Band gap and effective hole mass of crystals of four elements

The table lists band gap and effective hole mass for 11 crystals of four elements, calculated with r2SCAN+D3(BJ) in VASP. Structures were relaxed beforehand with r2SCAN. Mean atomic mass is not a calculated result. It follows from the formula.

| crystal | structure | mean atomic mass (u) | band gap (eV) | hole mass (mₑ) |
|---|---|---|---|---|
| MgPbAsP | I2_12_12_1 | 84.4 | 0.464 | 0.141 |
| Mg2GeSnO6 | Cc | 33.6 | 2.700 | 4.409 |
| Hg2Ge2N3Cl3 | R3 | 69.5 | 0.569 | 0.763 |
| AlGaInAs3 | Pm | 72.7 | 0.882 | 0.149 |
| Al5SbAs3P | Cm | 51.2 | 1.134 | 0.345 |
| MgSiAsP | I2_12_12_1 | 39.6 | 1.560 | 0.317 |
| Al4SbAs2P | P3m1 | 51.3 | 0.908 | 0.289 |
| Cd3HgSe2S2 | Pmm2 | 95.0 | 0.716 | 0.238 |
| MgSnAsP | I2_12_12_1 | 62.2 | 1.358 | 0.267 |
| Cu2HgSiTe4 | Ama2 | 108.3 | 0.296 | 0.140 |
| Al4Ga2Sb5As | Cm | 77.6 | 0.826 | 0.166 |

Of all entries, Mg2GeSnO6 has the largest effective hole mass, 4.409 mₑ, and Cu2HgSiTe4 the smallest effective hole mass, 0.140 mₑ. Crystals with a higher mean atomic mass mostly have a smaller effective hole mass, with some exceptions. Compare Hg2Ge2N3Cl3 and MgSiAsP. Hg2Ge2N3Cl3 has a higher mean atomic mass (69.5 u vs 39.6 u), but its effective hole mass is larger: 0.763 mₑ vs 0.317 mₑ. A further exception is Cd3HgSe2S2 versus AlGaInAs3. Despite the higher mean atomic mass of Cd3HgSe2S2, 95.0 u against 72.7 u, its effective hole mass is larger, 0.238 mₑ against 0.149 mₑ. The 7 crystals that contain arsenic have a mean effective hole mass of 0.239 mₑ, the rest 1.387 mₑ.